Point defects in crystals that contain oxygen: distance to the site's neighbours and maximum gap near the Fermi level

Here we collect 10 point defects in crystals that contain oxygen. For each, the distance to the site's neighbours and maximum gap near the Fermi level were calculated with r2SCAN, using VASP 6.6.1.

\begin{tabular}{lrrrr}
\hline
crystal & crystal structure & defect & mean distance to neighbours (Å) & max. gap near the Fermi level (eV) \\
\hline
Sr4As2O & I4/mmm & Sb-doped, cell of 35 atoms & 3.45 & 1.542 \\
LaAlO3 & R-3c & 25\% Sr & 2.69 & 4.347 \\
Y2TeO2 & I4/mmm & 25\% Pb & 2.41 & 1.537 \\
Zr3HfO8 & P-42m & 8.33\% Y & 2.23 & 4.657 \\
SnSiO4 & P2\_1 & Bi-doped, cell of 24 atoms & 2.21 & 2.041 \\
ZnAl2O4 & spinel & Sn-doped, cell of 28 atoms & 2.15 & 3.413 \\
Zr3SiO8 & Cmmm & Sb-doped, cell of 24 atoms & 2.12 & 1.357 \\
WO3 & P-42\_1m & 8.33\% N & 1.91 & 0.503 \\
TaVO5 & Pnma & W-doped, cell of 28 atoms & 1.78 & 2.333 \\
NaNO2 & Imm2 & 12.5\% C & 1.24 & 1.594 \\
\hline
\end{tabular}

Knowing the distance to the site's neighbours of a crystal here tells us little about its maximum gap near the Fermi level. Among these crystals, Zr3HfO8 with 8.33% Y has the largest maximum gap near the Fermi level, at 4.657 eV, and WO3 with 8.33% N the smallest maximum gap near the Fermi level, at 0.503 eV.